This table gives the densities of states near the Fermi level of 18 crystals that contain antimony. The values come from PBEsol calculations run in SIESTA. Atomic positions and cells were relaxed beforehand with r2SCAN. The column with the mean atomic mass comes from the formula alone.

```
crystal     structure  mean atomic mass (u)  DOS within 0.2 eV of the Fermi level (states/eV per atom)
AlB3SbN3           Cm                  27.9                                                      0.113
Ti3SbO2         P-3m1                  49.6                                                      0.820
AlGa3SbP5         R3m                  51.3                                                      0.358
Cu3SbS4         P-43m                  55.1                                                      0.240
Ga2SbAsN2        P3m1                  60.7                                                      0.148
AlSbAsP           R3m                  63.7                                                      0.355
AlGa2Sb2P        P3m1                  73.5                                                      0.043
Cu3SbSe4        I-42m                  78.5                                                      0.316
V3Sb2            R-3m                  79.3                                                      0.852
FeSb           P6/mmm                  88.8                                                      0.849
In2SbN            R3m                  91.4                                                      0.314
AlIn3Sb3P        P3m1                  96.0                                                      0.044
Al2GaAuSb4         Cm                 101.0                                                      0.392
SrAg4Sb2         R-3m                 108.9                                                      0.152
Nb6BiSb          Pm-3                 111.0                                                      0.535
CaHgGeSb2       P-6m2                 111.4                                                      0.551
In2CuAu2Sb        R3m                 134.8                                                      0.361
In2Au2SnSb        R3m                 144.0                                                      0.337
```

The density of states near the Fermi level ranges from 0.043 states/eV per atom for AlGa2Sb2P to 0.852 states/eV per atom for V3Sb2. No clear link between the density of states near the Fermi level and the mean atomic mass appears in these data. AlSbAsP and In2CuAu2Sb have nearly the same density of states near the Fermi level, at 0.355 states/eV per atom and 0.361 states/eV per atom. Their values of the mean atomic mass differ clearly, at 63.7 u and 134.8 u.